Minimum optical phonon frequency, maximum zone-centre phonon frequency without LO shift and band gap results for crystals that contain selenium

Calculations with r2SCAN+D3(BJ) in VASP 6.6.1 were carried out for 10 crystals that contain selenium. The table lists the resulting minimum optical phonon frequency, maximum zone-centre phonon frequency without LO shift and band gap.

| crystal | min. optical phonon at Γ (cm⁻¹) | max. phonon at Γ, no LO shift (cm⁻¹) | band gap (eV) |
|---|---|---|---|
| BSe (P-3m1) | 132.1 | 1043.36 | 2.1 |
| AlSe (C2/m) | 116.2 | 472.37 | 1.5 |
| WSe2 (P6_3/mmc) | 22.7 | 310.86 | 1.1 |
| InSe (P6_3/mmc) | 17.6 | 229.04 | 0.9 |
| ZrPtSe2S2 (P3m1) | 29.4 | 328.45 | 0.4 |
| W2Mo2Se3S5 (P3m1) | 17.9 | 449.28 | 0.4 |
| Pt3Te5Se (R3) | 86.0 | 178.87 | 0.0 |
| Sb4Se3 (R-3m) | 26.8 | 201.52 | 0.0 |
| NbPtSe2S2 (P3m1) | 29.4 | 360.36 | 0.0 |
| SnSe2 (R3m) | 57.8 | 226.76 | 0.0 |

As a rule, where the maximum zone-centre phonon frequency without LO shift was higher, the band gap was larger too. The trend did not hold for NbPtSe2S2 compared with InSe. Although NbPtSe2S2 had the higher maximum zone-centre phonon frequency without LO shift (360.36 cm⁻¹ versus 229.04 cm⁻¹), its band gap (0.0 eV) was smaller than that of InSe (0.9 eV). The maximum zone-centre phonon frequency without LO shift of InSe (229.04 cm⁻¹) was close to that of SnSe2 (226.76 cm⁻¹), while the band gap differed markedly, at 0.9 eV and 0.0 eV. A mean band gap of 0.1 eV was found for the 3 crystals that contain platinum, compared with 0.9 eV for the remainder. Whether each of these crystals could be synthesised was outside what the calculations showed. Some had been proposed only on paper.